On the band gaps of crystals of space group Cmcm

Collected below are the band gaps of 11 crystals of space group Cmcm, obtained from mBJ calculations carried out with VASP. For the structures themselves, a prior relaxation with PBE was used. The mean atomic mass is not a calculated result. It follows directly from the chemical formula.

```
crystal   band gap (eV)  mean atomic mass (u)
Na3HfF8           0.000                    33
Na3ZrF8           0.000                    26
Na2AuP            1.240                    68
MgMn2Se3          1.379                    62
SrCuBiO3          1.630                    68
WO3               2.228                    58
KAuO2             2.740                    67
Lu3NbO7           3.502                    66
Y3TaO7            4.610                    51
Y2ZrO5            5.594                    44
CsSrCl3           7.160                    65
```

In this set, knowing the mean atomic mass of a crystal says little about its band gap. Of the crystals listed, 3 contain sodium. Their mean band gap is 0.413 eV, against 3.605 eV for the remainder.